Table: minimum direct gap and mean nearest-neighbour distance of crystals that contain silver

Here are minimum direct gap and mean nearest-neighbour distance for 17 crystals that contain silver. None of these are measured. They were calculated with optB88-vdW in SIESTA 5.4.2.

```
crystal             minimum direct gap (eV)  mean nearest-neighbour distance (Å)
CuAgO (P4_322)                        0.247                                1.935
InAgS2 (I-42d)                        0.292                                2.531
Na5Ag3O4 (I4/mmm)                     0.333                                2.194
AgGaS2 (I-42d)                        0.940                                2.397
GaAgO2 (R-3m)                         1.557                                2.052
AgPO3 (R3m)                           1.763                                1.723
ScTi2AgO6 (I-42m)                     1.785                                2.046
AlAgMo2O8 (P2/c)                      1.820                                1.872
InAgBr2 (P-3m1)                       1.870                                2.997
AlAgW2O8 (P2/c)                       2.255                                1.885
Cs2AgBiBr6 (Fm-3m)                    2.279                                3.067
LuAgF4 (R-3m)                         2.307                                2.265
Ti2AgSbO6 (R3)                        2.406                                1.997
YAgF4 (R-3m)                          2.443                                2.291
LiTaNbAgO6 (C2)                       2.558                                2.014
AgSbF4 (R-3m)                         2.566                                2.337
ScAgF4 (R-3m)                         2.618                                2.166
```

Sorting by minimum direct gap gives no clear order in mean nearest-neighbour distance. The two look unrelated in this set. The largest minimum direct gap in the table belongs to ScAgF4. The smallest belongs to CuAgO.